**Films that contain silicon, calculated minimum direct gap, ionisation energy and mean nearest-neighbour distance**

Below are the calculated minimum direct gap, ionisation energy and mean nearest-neighbour distance of 13 films that contain silicon. All values were obtained with LDA in VASP.

| crystal | crystal structure | film | minimum direct gap (eV) | ionisation energy (eV) | mean nearest-neighbour distance (Å) |
|---|---|---|---|---|---|
| Si3N4(0001) | – | 7 Å, N at the surface | 1.864 | 6.0 | 1.673 |
| Si2GeN4(010) | P2_1/m | 5.9 Å | 1.654 | 6.4 | 1.682 |
| In2Si2O7(110) | C2/m | 5.1 Å | 2.257 | 7.6 | 1.713 |
| LiSi2N3(110) | Cmc2_1 | 4.6 Å | 3.462 | 5.6 | 1.715 |
| SiO2(110) | rutile | 14.7 Å | 3.841 | 8.2 | 1.734 |
| ZnSiN2(11-20) | R3m | 7.6 Å | 1.238 | 5.7 | 1.749 |
| SnSiO4(100) | P-42_1m | 6.7 Å | 1.963 | 8.0 | 1.781 |
| Si15Sb2N18(0001) | – | 7 Å, Sb at the surface | 1.486 | 5.4 | 1.786 |
| SiPbC2(11-20) | P3m1 | 3.4 Å | 0.734 | 5.1 | 1.860 |
| HfSiC2(11-20) | P3m1 | 10.0 Å | 1.347 | 4.1 | 1.899 |
| Si3Br(0001) | – | 10 Å, H-capped, Br at the surface | 1.056 | 5.3 | 2.280 |
| MgSiAs2(110) | I-42d | 10.5 Å | 0.909 | 5.4 | 2.378 |
| Mg4SiGe(101) | P4/mmm | 3.6 Å | 0.686 | 3.7 | 2.673 |

Of the crystals listed, SiO2(110) has the highest ionisation energy (8.2 eV) and Mg4SiGe(101) the lowest ionisation energy (3.7 eV). Crystals with a higher ionisation energy tend to have a larger minimum direct gap. Si2GeN4(010) and LiSi2N3(110) run against this tendency: Si2GeN4(010) has the higher ionisation energy (6.4 eV against 5.6 eV), yet its minimum direct gap is smaller (1.654 eV against 3.462 eV). The tendency also fails for MgSiAs2(110) relative to HfSiC2(11-20). With a higher ionisation energy of 5.4 eV compared with 4.1 eV, MgSiAs2(110) nevertheless shows a smaller minimum direct gap, 0.909 eV against 1.347 eV.